### Calculated transverse speed of sound, formation energy, bulk modulus and shear modulus for crystals that contain platinum

None of the numbers in this table were measured. They are the transverse speed of sound, formation energy, bulk modulus and shear modulus of 9 crystals that contain platinum, computed with PBEsol in VASP 6.6.1.

| crystal | structure | transverse speed of sound (km/s) | formation energy (eV/atom) | bulk modulus (GPa) | shear modulus (GPa) |
|---|---|---|---|---|---|
| NiPtRu2 | P4/mmm | 3.118 | 0.128 | 301 | 140 |
| AlPtMo6 | Pm-3 | 3.430 | −0.197 | 268 | 130 |
| NiPtSiGe | Pmc2_1 | 2.749 | −0.525 | 172 | 79 |
| Ti4Pt4SiGe3 | P-43m | 2.606 | −0.921 | 171 | 67 |
| ZrPt | Cmcm | 2.147 | −1.102 | 182 | 59 |
| AuPt | WC type | 1.670 | 0.052 | 225 | 57 |
| NiPt5Si3 | Amm2 | 1.781 | −0.651 | 232 | 47 |
| ScPt | CsCl type | 1.974 | −1.198 | 151 | 45 |
| Pt3N | P6_322 | 1.224 | 0.649 | 262 | 28 |

The formation energy ranges from −1.198 eV/atom for ScPt up to 0.649 eV/atom for Pt3N. Crystals with a higher bulk modulus tend to have a higher formation energy as well. Compare NiPtRu2 and Pt3N: the bulk modulus is higher for NiPtRu2 (301 GPa, against 262 GPa), while the formation energy is lower (0.128 eV/atom, against 0.649 eV/atom).